Calculated mean nearest-neighbour distance, maximum zone-centre phonon frequency without LO shift and formation energy of crystals that contain tellurium

Calculated values of mean nearest-neighbour distance, maximum zone-centre phonon frequency without LO shift and formation energy for 12 crystals that contain tellurium are collected in the table. The calculations used SevenNet-l3i5 in SevenNet 0.13.0.

| crystal | structure | mean nearest-neighbour distance (Å) | max. phonon at Γ, no LO shift (cm⁻¹) | formation energy (eV/atom) |
|---|---|---|---|---|
| BiSbTe3 | Immm | 3.110 | 122.3 | −0.06 |
| SnPbTeSe | R3m | 3.099 | 122.9 | −0.42 |
| LaCeTa2Te2 | P4mm | 3.040 | 179.3 | −0.41 |
| CaMg2HgTe4 | R3m | 3.039 | 212.2 | −0.77 |
| InTlTeSe | Ima2 | 2.936 | 191.8 | −0.46 |
| Mg2Mn2Te3Se | P3m1 | 2.859 | 228.6 | −0.50 |
| Zn5SnTe6 | P3m1 | 2.707 | 180.8 | −0.42 |
| Li2AuAsTe4 | P-42m | 2.677 | 338.3 | −0.34 |
| RuTe2 | Pa-3 | 2.676 | 191.4 | −0.35 |
| Zn6Te4SeS | P3 | 2.518 | 276.6 | −0.54 |
| Sr2PtTeO6 | I4/m | 2.183 | 469.9 | −1.63 |
| GeTeO4 | Cmmm | 1.977 | 621.9 | −1.13 |

With −0.06 eV/atom, BiSbTe3 has the highest formation energy in the table, while Sr2PtTeO6 has the lowest, −1.63 eV/atom. On the whole, the crystals with a higher maximum zone-centre phonon frequency without LO shift are those with a lower formation energy, with some exceptions. Compare Li2AuAsTe4 with InTlTeSe: Li2AuAsTe4 has the higher maximum zone-centre phonon frequency without LO shift, 338.3 cm⁻¹ against 191.8 cm⁻¹, and still its formation energy (−0.34 eV/atom) is higher than that of InTlTeSe (−0.46 eV/atom).